## Calculated shear modulus, mean nearest-neighbour distance, bulk modulus and formation energy for crystals of four elements

This table covers 12 crystals of four elements. The columns give shear modulus, mean nearest-neighbour distance, bulk modulus and formation energy, calculated with PET-OMat-S using UPET.

| crystal | shear modulus (GPa) | mean nearest-neighbour distance (Å) | bulk modulus (GPa) | formation energy (eV/atom) |
|---|---|---|---|---|
| GaIn3Bi3As (Pmm2) | 16.7 | 2.821 | 34 | 0.0003 |
| Hg4TeSeS2 (P1) | 13.6 | 2.644 | 42 | -0.1356 |
| Mg2Cd3SeS4 (R3m) | 17.7 | 2.536 | 52 | -0.9310 |
| Ga2In3As3P2 (R3m) | 29.6 | 2.530 | 55 | -0.2433 |
| Al2Ga5In3As10 (Pm) | 32.6 | 2.515 | 56 | -0.3140 |
| NiAuPdSn (P3m1) | 16.5 | 2.545 | 98 | -0.0905 |
| Co3NiCu8Ag4 (P3m1) | 46.1 | 2.559 | 132 | 0.2091 |
| Al2GaPN2 (P2_1) | 84.1 | 2.002 | 135 | -0.7997 |
| Hf2Fe8WMo (P3m1) | 63.8 | 2.509 | 139 | -0.1165 |
| SiGe4Sn3C8 (Fmm2) | 117.5 | 2.009 | 149 | 0.4842 |
| Co2Ni3Pd2Pt (Pmm2) | 84.2 | 2.566 | 172 | 0.0036 |
| ZrHfCN (P3m1) | 144.0 | 2.301 | 229 | -1.2714 |

Of all entries, GaIn3Bi3As has the largest mean nearest-neighbour distance (2.821 Å). Al2GaPN2 has the smallest (2.002 Å). As a tendency, a larger mean nearest-neighbour distance goes with a lower shear modulus.

The tendency does not hold for Co2Ni3Pd2Pt and Ga2In3As3P2. Co2Ni3Pd2Pt has a larger mean nearest-neighbour distance (2.566 Å vs. 2.530 Å). Its shear modulus is nonetheless higher (84.2 GPa vs. 29.6 GPa). The mean nearest-neighbour distance hardly separates Mg2Cd3SeS4 (2.536 Å) from Co2Ni3Pd2Pt (2.566 Å). The shear modulus does, at 17.7 GPa and 84.2 GPa.